Table of change in volume per atom and distance to the site's neighbours for point defects in crystals that contain silver

This table contains 11 point defects in crystals that contain silver. Their change in volume per atom and distance to the site's neighbours were computed with r2SCAN in VASP.

```
crystal,crystal structure,defect,change in volume (%),mean distance to neighbours (Å)
CaAgGe,P-62m,16.7% In,1.6,3.1563
CuAgSn,I4/mmm,10% Zn,-1.7,2.7247
AgSn2,fluorite,"Ga-doped, cell of 24 atoms",-1.4,2.8242
AgInTe2,P-4m2,"Si-doped, cell of 32 atoms",-0.9,2.6024
Al5Ag2,R-3m,5% Cd,1.5,2.8771
Ag,fcc,"Pt-doped, cell of 27 atoms",-0.8,2.8826
InCuAgPt,Pmmm,25% Zn,0.5,2.8426
Ag3Pt,Cu3Au type,"Co-doped, cell of 32 atoms",-0.5,2.8379
NaAgCl2,P3m1,16.7% Cd,1.8,3.0103
Hf2Ag,I4/mmm,5.56% Sc,0.1,3.0903
Cu2Ag,P-3m1,"Li-doped, cell of 27 atoms",-1.6,2.6786
```

The distance to the site's neighbours ranges from 2.6024 Å for Si-doped AgInTe2 to 3.1563 Å for CaAgGe with 16.7% In. Crystals with a larger distance to the site's neighbours tend to have a larger change in volume per atom as well. The tendency is not followed by CuAgSn with 10% Zn and Si-doped AgInTe2. Although the distance to the site's neighbours of CuAgSn with 10% Zn is larger (2.7247 Å against 2.6024 Å), its change in volume per atom is smaller than that of Si-doped AgInTe2 (-1.7 % against -0.9 %). Nearly equal distance to the site's neighbours (2.8771 Å for Al5Ag2 with 5% Cd, 2.8826 Å for Pt-doped Ag) does not imply similar change in volume per atom here, as the values of 1.5 % and -0.8 % show. The 3 crystals that contain copper have a mean distance to the site's neighbours of 2.7486 Å, against 2.9101 Å for the remaining ones.